This entry collects the electron affinity, ionisation energy and minimum direct gap of 7 films that contain indium. The values are results of r2SCAN+D4 calculations performed with the unnamed plane-wave code. Before these calculations, the structures were relaxed with a different method, PBEsol.

| crystal | crystal structure | film | electron affinity (eV) | ionisation energy (eV) | minimum direct gap (eV) |
|---|---|---|---|---|---|
| InF3(11-20) | R-3c | 10.8 Å | 6.332 | 10.078 | 3.7 |
| In2PN(110) | Pmc2_1 | 13.3 Å | 4.652 | 5.403 | 0.8 |
| GaIn3N4(11-20) | R3m | 8.6 Å | 4.661 | 5.346 | 0.7 |
| In2AsP(11-20) | R3m | 4.2 Å | 3.522 | 5.439 | 2.0 |
| AlIn4Sb2P3(010) | R3m | 4.3 Å | 3.559 | 5.423 | 2.0 |
| GaInSb2(11-20) | R3m | 8.9 Å | 3.893 | 4.774 | 1.2 |
| GaIn2Sb2As(100) | Imm2 | 8.8 Å | 3.768 | 4.809 | 1.1 |

The largest electron affinity in the table belongs to InF3(11-20) (6.332 eV). The smallest is that of In2AsP(11-20) (3.522 eV). For the crystals listed, knowledge of the minimum direct gap gives little indication of the electron affinity. Averaged over the 3 crystals that contain antimony, the electron affinity amounts to 3.740 eV. For the others, the average is 4.792 eV.